**Point defects in crystals that contain cobalt: density of states near the Fermi level and maximum atomic spin moment**

This table holds calculated values of the density of states near the Fermi level and maximum atomic spin moment for 15 point defects in crystals that contain cobalt, obtained with PBEsol in VASP.

| crystal | crystal structure | defect | DOS within 0.4 eV of the Fermi level (states/eV per atom) | max. spin moment of an atom (μB) |
|---|---|---|---|---|
| Al2CoCu | P4/mmm | Al-on-Cu antisite, cell of 32 atoms | 0.409 | 0.3 |
| CoSi | CsCl type | In-doped, cell of 32 atoms | 0.575 | 0.0 |
| LiCo2O4 | Imma | Na-doped, cell of 28 atoms | 0.601 | 2.5 |
| MnCoGe2 | P6/mmm | Ir-doped, cell of 36 atoms | 0.653 | 1.9 |
| AlCoAg | I4mm | Al vacancy, cell of 26 atoms | 0.710 | 1.1 |
| Co4Cu3 | P3m1 | 12.5% Ni | 0.793 | 1.6 |
| CoCuPt2 | Pmmm | 25% Pd | 0.973 | 1.9 |
| MnFeCo2Ni4 | Pmm2 | 12.5% Cu | 0.979 | 3.1 |
| Co3W | P6_3/mmc | W vacancy, cell of 23 atoms | 1.058 | 0.9 |
| FeCo2Pt | Pmmm | Fe-on-Pt antisite, cell of 32 atoms | 1.142 | 2.7 |
| FeCoNi | Imm2 | Al-doped, cell of 27 atoms | 1.142 | 2.5 |
| HfCo2 | cubic Laves | H interstitial, cell of 25 atoms | 1.227 | 0.4 |
| ZrCo2 | cubic Laves | Fe-doped, cell of 24 atoms | 1.245 | 1.2 |
| AlCo2Rh | Pmmm | 12.5% Ag | 1.324 | 1.1 |
| Co3Rh | Cu3Au type | Nb-doped, cell of 32 atoms | 1.361 | 1.6 |

Comparing the maximum atomic spin moment with the density of states near the Fermi level, we see no consistent pattern in this table. Splitting the table, we find a mean maximum atomic spin moment of 2.8 μB for the 3 crystals that contain iron and of 1.2 μB for the rest. The maximum atomic spin moment ranges from 0.0 μB for In-doped CoSi to 3.1 μB for MnFeCo2Ni4 with 12.5% Cu.